Calculated substitution energy and change in volume per atom of boron-doped crystals

For this exercise we take 8 boron-doped crystals and tabulate their substitution energy and change in volume per atom. Every value was calculated with PBE, using VASP.

```
crystal,crystal structure,defect,substitution energy (eV),change in volume (%)
Zr2Hf2CN3,R-3m,"B-doped, cell of 32 atoms",2.2,1.175
MoSiC2,P3m1,"B-doped, cell of 32 atoms",1.9,-2.046
Ir2P,antifluorite,"B-doped, cell of 24 atoms",1.7,-1.490
SiC,I-4m2,"B-doped, +1% biaxial strain in the (001) plane, cell of 32 atoms",2.1,0.693
Ta2NbC3,I4/mmm,"B-doped, cell of 30 atoms",0.0,0.489
Si,diamond,"B-doped, cell of 32 atoms",0.7,-2.933
CaN2,I4/mmm,"B-doped, cell of 24 atoms",-0.1,2.432
ZrHfCN,R3m,"B-doped, cell of 28 atoms",1.0,0.824
```

No crystal in the table exceeds the change in volume per atom of B-doped CaN2, which is 2.432 %, and none falls below that of B-doped Si, which is -2.933 %. In this table there is no clear relation between the substitution energy and the change in volume per atom. If we group together the 3 crystals that contain nitrogen, their changes in volume per atom average 1.477 %. The other crystals average -1.057 %. All defects are taken as neutral, with energies referred to atoms exchanged with the pure elements.